### Densities of states near the Fermi level of crystals that contain selenium

Calculated values, LDA in Quantum ESPRESSO 7.5: densities of states near the Fermi level for 14 crystals that contain selenium, one row per crystal. I used structures relaxed beforehand with rev-vdW-DF2. Unlike the other columns, the mean atomic mass is not computed but read off the formula.

| crystal | mean atomic mass (u) | DOS within 0.2 eV of the Fermi level (states/eV per atom) |
|---|---|---|
| PdTeSe (P3m1) | 104 | 0.458 |
| HfTaNbSe6 (P3m1) | 103 | 0.497 |
| SnSe (NiAs type) | 99 | 0.191 |
| HfNbSnSe6 (P3m1) | 96 | 0.310 |
| WPbSeS3 (P3m1) | 94 | 0.683 |
| HfNbMoSe6 (P3m1) | 93 | 0.456 |
| ZrHfNbSe6 (P3m1) | 93 | 0.343 |
| TaMoSe3S (P3m1) | 91 | 0.445 |
| NbMnSe4 (P-6m2) | 77 | 0.848 |
| Ga2Ge2Se5 (P-3m1) | 76 | 0.189 |
| NbWSeS3 (P3m1) | 75 | 0.458 |
| GaPSe3 (R-3) | 68 | 0.432 |
| NbMoSeS3 (P3m1) | 61 | 0.462 |
| TiSeS (P3m1) | 53 | 0.252 |

I find no clear relation between the mean atomic mass and the density of states near the Fermi level in this table. NbMnSe4 has the highest density of states near the Fermi level in the table (0.848 states/eV per atom), and Ga2Ge2Se5 has the lowest density of states near the Fermi level (0.189 states/eV per atom). Similar mean atomic mass, different density of states near the Fermi level: Ga2Ge2Se5 has 76 u and 0.189 states/eV per atom, NbWSeS3 has 75 u and 0.458 states/eV per atom.